## Computed mean nearest-neighbour distance and density across crystals that contain arsenic

This table brings together the mean nearest-neighbour distance and density of 17 crystals that contain arsenic. The numbers come from calculations with CHGNet 0.3.0+D3(BJ) in the chgnet package. The mean atomic mass in the table is not a calculated result but follows directly from each formula.

```
crystal             mean atomic mass (u)  mean nearest-neighbour distance (Å)  density (g/cm³)
Al4GaAs5 (Imm2)                    55.23                                 2.44            4.072
GaInAsP (Pm)                       72.61                                 2.42            5.081
Ba3Cd2As4 (C2/m)                  104.06                                 2.86            5.929
AlInAs2 (R3m)                      72.91                                 2.49            4.824
Ga3InSb2As2 (Pm)                   89.67                                 2.53            5.561
AsF5 (I4/m)                        28.32                                 1.76            3.369
Hg3AsSe4I (P6_3mc)                124.39                                 2.59            7.253
AlIn3As4 (R3m)                     83.89                                 2.57            5.226
Ga2AsP (Pmn2_1)                    61.34                                 2.37            4.795
Nb2AsP (Pc)                        72.93                                 2.54            7.388
As2Te3 (C2/m)                     106.53                                 2.79            6.636
InAs (zinc blende)                 94.87                                 2.64            5.551
AlAs (zinc blende)                 50.95                                 2.45            3.756
Ga2AsP (P3m1)                      61.34                                 2.38            4.790
AlGa3In2As6 (P31m)                 76.28                                 2.48            5.165
MgSiAs2 (I-42d)                    50.56                                 2.42            3.671
In2AsP (Pmn2_1)                    83.88                                 2.56            5.210
```

As a rule, though not without exceptions, a crystal with a larger mean nearest-neighbour distance in this table also has a higher mean atomic mass. An exception to this trend shows up with AlAs and GaInAsP. Although AlAs has the larger mean nearest-neighbour distance of the two (2.45 Å against 2.42 Å), its mean atomic mass is lower, at 50.95 u against 72.61 u. Ba3Cd2As4 stands out with the largest mean nearest-neighbour distance in the table (2.86 Å), and AsF5 has the smallest mean nearest-neighbour distance (1.76 Å). The calculations cover every crystal listed, but they don't show whether each one can be made, and some exist only on paper so far.